# Computed longitudinal speed of sound, volume per atom and transverse speed of sound, crystals that contain carbon

Here we list 7 crystals that contain carbon together with their longitudinal speed of sound, volume per atom and transverse speed of sound. The values are results of CHGNet 0.3.0 calculations that we run in the chgnet package.

| crystal | structure | longitudinal speed of sound (km/s) | volume per atom (Å³) | transverse speed of sound (km/s) |
|---|---|---|---|---|
| SrCoCO2 | P4/mmm | 6.294 | 11.404 | 3.15 |
| SrFeCO2 | P4/mmm | 5.517 | 12.111 | 3.13 |
| HfC | rock salt | 5.327 | 12.570 | 2.67 |
| MnCO3 | R-3c | 5.128 | 10.851 | 2.35 |
| K4ZrCO6 | Imm2 | 4.269 | 18.564 | 2.07 |
| CoCO3 | R-3c | 3.808 | 9.710 | 1.14 |
| Y2C | R-3m | 3.458 | 23.709 | 1.52 |

Most crystals that have a higher longitudinal speed of sound also show a higher transverse speed of sound. Compare CoCO3 with Y2C: CoCO3 has the higher longitudinal speed of sound, 3.808 km/s against 3.458 km/s, while its transverse speed of sound of 1.14 km/s is lower than the 1.52 km/s of Y2C. The transverse speed of sound ranges from 1.14 km/s for CoCO3 to 3.15 km/s for SrCoCO2.